# Table of band gap and effective hole mass for crystals that contain indium

For 14 crystals that contain indium, the table gives the band gap and effective hole mass as calculated in SIESTA at the WC level. The crystal structures were relaxed with PBEsol before these calculations.

```
crystal      structure  band gap (eV)  hole mass (mₑ)
AlInP2            P3m1          1.378           0.299
AlInSO2             P1          1.250           1.401
Al4GaInP6         C222          1.461           0.296
YScInN3           Imm2          1.087           0.616
YAl2InN4           R3m          1.113           0.638
GaInP2           P-4m2          1.045           0.172
TaNbIn2O8           P2          3.275           1.971
InP        zinc blende          0.730           0.131
Ga3InP4          P-43m          1.273           0.204
YSc3InN5           R3m          0.460           0.401
GaIn3P4          P-43m          0.919           0.162
MgAlInO4           R3m          2.535           2.529
LaYIn2O6          P3m1          1.448           6.055
AlInS3             R32          1.516           0.655
```

Compared pair by pair, the crystal whose effective hole mass is larger usually has the larger band gap too. AlInSO2 and Al4GaInP6 go against this tendency. AlInSO2 has the larger effective hole mass (1.401 mₑ against 0.296 mₑ), yet its band gap is smaller: 1.250 eV against 1.461 eV. For the 4 entries that contain oxygen, the mean effective hole mass comes to 2.989 mₑ. The other entries average 0.357 mₑ.